Computed ionisation energy, electron affinity and minimum direct gap for a set of films with (10-10) faces

Below are 8 films with (10-10) faces. For each one, SIESTA calculations at the RPBE level give the ionisation energy, electron affinity and minimum direct gap shown. The structures come from an earlier relaxation with PBEsol, not with the method used here.

```
crystal             crystal structure             film  ionisation energy (eV)  electron affinity (eV)  minimum direct gap (eV)
AlGa3In2As6(10-10)               P31m           18.4 Å                   4.659                   3.691                      1.0
SiC(10-10)                     P6_3mc  5.3 Å, H-capped                   5.057                   1.770                      3.3
K2GeF6(10-10)                   P-3m1            9.7 Å                   6.983                   0.752                      6.3
Ge(10-10)                         R-3  9.3 Å, H-capped                   4.307                   3.865                      0.9
Sr4Se3S(10-10)                   R-3m            6.3 Å                   3.822                   2.437                      1.5
BN(10-10)                    wurtzite            8.8 Å                   6.245                   2.461                      4.7
MgS(10-10)                     P6_3mc            6.9 Å                   6.056                   2.748                      3.4
Ga3As2P(10-10)                 P6_3mc            3.4 Å                   5.058                   3.048                      2.0
```

In general, a larger electron affinity goes with a smaller minimum direct gap in this table. The tendency breaks for BN(10-10) and SiC(10-10). With 2.461 eV against 1.770 eV, the electron affinity of BN(10-10) is larger, yet its minimum direct gap (4.7 eV) is larger than that of SiC(10-10) (3.3 eV). Another exception appears for MgS(10-10) and Sr4Se3S(10-10). The electron affinity of MgS(10-10) is larger than that of Sr4Se3S(10-10), at 2.748 eV versus 2.437 eV, but MgS(10-10) has a larger minimum direct gap: 3.4 eV compared with 1.5 eV. A similar electron affinity does not guarantee a similar minimum direct gap: Sr4Se3S(10-10) and BN(10-10) have 2.437 eV and 2.461 eV, but 1.5 eV and 4.7 eV. The electron affinity ranges from 0.752 eV for K2GeF6(10-10) up to 3.865 eV for Ge(10-10).